For 12 crystals that contain oxygen, the effective electron masses were calculated at the PBE level in CP2K 2026.2. The results are tabulated below. Structural relaxation had been done separately, with PBEsol. The mean atomic mass was not a result of the calculations. It followed from the chemical formula.

| crystal | structure | mean atomic mass (u) | electron mass (mₑ) |
|---|---|---|---|
| ScGa3O6 | R-3 | 35.0 | 0.35 |
| La2Y2Sc3AlO12 | P-4 | 40.5 | 0.81 |
| ZrHfTi2O8 | Pm | 41.1 | 1.63 |
| La2ScAlO6 | P4/mmm | 44.6 | 0.46 |
| ScIn3O6 | R-3 | 48.5 | 0.26 |
| BaSrTiSnO6 | I-4 | 48.8 | 0.52 |
| LaAl2BiO6 | Fm-3m | 49.8 | 0.23 |
| La2MgO4 | I4/mmm | 52.3 | 0.48 |
| ZrHfO4 | P-4m2 | 55.6 | 0.85 |
| SrCaHf2O6 | P4/mmm | 58.1 | 0.48 |
| HfWO5 | I4mm | 63.2 | 0.46 |
| TiSnPb2O6 | P4/mmm | 67.7 | 0.29 |

The effective electron mass was largest for ZrHfTi2O8 (1.63 mₑ) and smallest for LaAl2BiO6 (0.23 mₑ). The data showed no consistent trend between the effective electron mass and the mean atomic mass. Of the entries, 4 contain hafnium. Their mean effective electron mass was 0.85 mₑ, against 0.42 mₑ for the others.